**Computed elastic constant C11, bulk modulus and transverse speed of sound for crystals that contain silver**

For 17 crystals that contain silver, the table gives the elastic constant C11, bulk modulus and transverse speed of sound as obtained from PET-OMAD-S calculations carried out with UPET.

\begin{tabular}{lrrr}
\hline
crystal & C11 (GPa) & bulk modulus (GPa) & transverse speed of sound (km/s) \\
\hline
KAgO (I4/mmm) & 54.90 & 31 & 1.74 \\
Cs2InAgCl6 (Fm-3m) & 50.03 & 32 & 1.71 \\
NaAgCl2 (P3m1) & 49.82 & 34 & 1.75 \\
LaMg2Ag (Heusler) & 50.23 & 43 & 1.16 \\
Li4Ag2PbBi (R3m) & 81.06 & 44 & 1.43 \\
AgSbTeSe (R3m) & 95.23 & 61 & 1.68 \\
AgBiS2 (R-3m) & 103.04 & 67 & 1.63 \\
CuAg3Au2Sn6 (R-3) & 94.70 & 74 & 1.47 \\
ScAgSn (half-Heusler) & 109.34 & 80 & 2.25 \\
Al2CuAgS4 (I-42m) & 101.90 & 80 & 2.61 \\
AlAgS2 (P3m1) & 122.95 & 85 & 2.36 \\
Hf2CdAg (P4mm) & 151.18 & 97 & 1.89 \\
ScAg4 (I4/m) & 145.51 & 109 & 2.12 \\
ZrAg (P4/nmm) & 137.73 & 110 & 2.30 \\
InAg6Au (P4/mmm) & 145.80 & 112 & 1.74 \\
CuAgRu (I4mm) & 265.59 & 180 & 2.30 \\
CuAg3Ru4 (R-3m) & 339.65 & 209 & 2.40 \\
\hline
\end{tabular}

The elastic constant C11 and the bulk modulus go roughly hand in hand: a higher elastic constant C11 usually comes with a higher bulk modulus. KAgO and NaAgCl2 show that the rule can fail. The elastic constant C11 is higher for KAgO (54.90 GPa) than for NaAgCl2 (49.82 GPa), whereas the bulk modulus is lower for KAgO (31 GPa) than for NaAgCl2 (34 GPa). Taking the 4 crystals that contain copper as one group and the rest as another, the mean elastic constant C11 comes to 200.46 GPa and 99.76 GPa. Of the crystals listed, CuAg3Ru4 has the highest elastic constant C11, 339.65 GPa, and NaAgCl2 the lowest, 49.82 GPa.